## Mean nearest-neighbour distance, layer spacing and interlayer binding energy for a set of sheets that contain sulfur

Below are mean nearest-neighbour distance, layer spacing and interlayer binding energy for 12 sheets that contain sulfur. These are calculated values, obtained with PET-OMAD-S+D3(BJ) in UPET.

```
crystal,form,mean nearest-neighbour distance (Å),layer spacing (Å),binding energy of the two layers (J/m²)
MoS2,"turned 180°, S over Mo",2.3805,5.8467,0.8416
MoTeS,"parallel, S over Te",2.4950,6.8003,0.7362
WTeS,"parallel, S over Te",2.5047,6.8535,0.7330
Sb2TeSeS,"parallel, Te over Se",2.8258,9.3772,0.6771
BiSbTe2S,"parallel, Te over S",2.9223,9.4931,0.6731
WS2,"parallel, S over S",2.3904,6.4534,0.6198
SiSeS,"turned 180°, Se over Si",2.3511,5.7172,0.5202
In2S3,"turned 180°, S over In",2.5559,8.6244,0.5172
GaInS2,"parallel, S over Ga",2.4178,7.6720,0.4383
GaS,"turned 180°, S over Ga",2.3164,7.4960,0.4259
SnSeS,"turned 180°, S over Se",2.6126,6.5075,0.3172
In2SeS,"turned 180°, Se over S",2.5670,8.6849,0.2993
```

Crystals with a larger mean nearest-neighbour distance mostly have a larger layer spacing as well. The tendency does not hold for SnSeS and GaInS2. Here SnSeS has the larger mean nearest-neighbour distance, 2.6126 Å against 2.4178 Å, but a smaller layer spacing, 6.5075 Å against 7.6720 Å. WS2 and GaS also break the trend. The mean nearest-neighbour distance is larger for WS2: 2.3904 Å against 2.3164 Å. The layer spacing of WS2 is nevertheless smaller than that of GaS, at 6.4534 Å against 7.4960 Å. The mean nearest-neighbour distance ranges from 2.3164 Å for GaS to 2.9223 Å for BiSbTe2S.